Each row is one of 10 crystals that contain silicon. The columns give the band gap, density and volume per atom. These are calculated values, obtained with MS2 in GPAW 26.7.0.

| crystal | structure | band gap (eV) | density (g/cm³) | volume per atom (Å³) |
|---|---|---|---|---|
| Mg4SiGe | P4/mmm | 0.3 | 2.57 | 21.28 |
| Si3Ge | P-4m2 | 0.8 | 3.14 | 20.72 |
| Si4GeC3 | P-43m | 0.0 | 3.60 | 12.74 |
| Si3Sn | P-4m2 | 0.6 | 3.62 | 23.28 |
| SiGe | wurtzite | 0.8 | 3.91 | 21.38 |
| Si2GeSn | P-4m2 | 0.6 | 4.26 | 24.13 |
| Si6GeSn5 | P3m1 | 0.0 | 4.45 | 25.97 |
| SiSn | P6_3mc | 0.8 | 4.51 | 27.05 |
| SiSn | P-3m1 | 0.0 | 4.63 | 26.35 |
| SiGe7 | P-43m | 0.6 | 4.96 | 22.44 |

The density is highest for SiGe7 and lowest for Mg4SiGe. The values are 4.96 g/cm³ and 2.57 g/cm³. As a rule of thumb, a larger volume per atom comes with a higher density in this table. Some crystals do not follow it. Compare Si6GeSn5 and SiGe7. Si6GeSn5 has the larger volume per atom, 25.97 Å³ against 22.44 Å³. But its density is lower, 4.45 g/cm³ against 4.96 g/cm³. Mg4SiGe and Si4GeC3 are another exception. Mg4SiGe has the larger volume per atom (21.28 Å³ against 12.74 Å³), but its density is lower: 2.57 g/cm³ against 3.60 g/cm³. Density equals mean atomic mass over volume per atom. If the mass is in u and the volume in Å³, the factor 1.6605 gives g/cm³. Mean density: 4.29 g/cm³ for the 5 crystals that contain tin, 3.64 g/cm³ for the others.